# Band gap and effective electron mass across a set of crystals that contain oxygen

What follows is a table of 11 crystals that contain oxygen together with their band gap and effective electron mass. The values are not measured but calculated, using LAK as implemented in VASP. It should be said that the structures were not relaxed in these calculations but had been relaxed beforehand with PBE. Of the quantities in the table, only the mean atomic mass is not a calculated result, being given by the formula of each crystal.

| crystal | structure | mean atomic mass (u) | band gap (eV) | electron mass (mₑ) |
|---|---|---|---|---|
| Al2O3 | R-3c | 20.39 | 7.1 | 0.383 |
| SiGe3C2S2O2 | P1 | 36.61 | 2.4 | 0.447 |
| Mg2HfGeO6 | R3 | 39.57 | 4.7 | 0.472 |
| ScAlBi2O6 | R3 | 58.59 | 3.6 | 0.549 |
| SrZr3Pb2O9 | P4/mmm | 61.31 | 3.2 | 0.615 |
| ScInCu2O4 | P2/m | 43.86 | 1.7 | 0.643 |
| La2Al3BiO9 | Cmmm | 47.45 | 3.7 | 0.718 |
| ZrTi2GeO8 | Imm2 | 32.30 | 2.1 | 1.040 |
| Zr2TiPb3O9 | Amm2 | 66.39 | 3.2 | 2.401 |
| LuScTa2O8 | I-4 | 59.15 | 4.5 | 2.671 |
| TiSiCO6 | P2 | 20.44 | 4.2 | 2.857 |

The mean atomic mass and the band gap of these crystals do not appear to be related in any clear way. Al2O3 and TiSiCO6 have nearly the same mean atomic mass, 20.39 u and 20.44 u, but their band gaps differ clearly, at 7.1 eV and 4.2 eV.

Calculations of this kind do not show whether all of these crystals can actually be made, and some of them exist only on paper.